### Computed minimum optical phonon frequency and minimum direct gap of crystals that contain arsenic

The table lists minimum optical phonon frequency and minimum direct gap for 18 crystals that contain arsenic. All values were calculated with PBE in the unnamed code.

```
crystal	min. optical phonon at Γ (cm⁻¹)	minimum direct gap (eV)
SbAsO4 (Pnna)	-78.5	1.923
Mg3As2 (Pn-3m)	-45.5	0.639
CsAu3AsCl (P3m1)	10.7	0.806
AgAsO3 (C2/c)	34.9	0.983
RbCa2AsSe (I-4m2)	36.0	0.811
Al2Ga3As5 (R3m)	43.3	0.589
Al3SbAs2 (Pm)	51.3	0.898
Al2Ga3SbAs4 (Imm2)	51.8	0.371
MgGeAs2 (Pna2_1)	52.6	0.642
K2TiAs2 (Ibam)	56.5	0.345
AlGaInAs3 (Imm2)	57.4	0.282
Sr3BAsO3 (P6_3/mmc)	58.2	2.107
Al4SbAs2P (Cm)	63.4	0.988
Al2GaSb2As (Imm2)	64.8	0.439
Al3As2P (I-4m2)	92.6	1.850
Al3BAs4 (P-43m)	104.5	1.111
CaLiAs (P-62m)	116.5	1.261
AlBAs2 (P-4m2)	122.3	0.733
```

For the minimum optical phonon frequency, SbAsO4 marks the low end of the table and AlBAs2 the high end. Between the minimum optical phonon frequency and the minimum direct gap, this table shows no clear connection. Consider AlGaInAs3 and Sr3BAsO3. Their minimum optical phonon frequency is almost equal, at 57.4 cm⁻¹ and 58.2 cm⁻¹. Their minimum direct gap is not, at 0.282 eV and 2.107 eV.

The table lists imaginary phonon frequencies as negative numbers. Any such value means this form of the structure is not stable.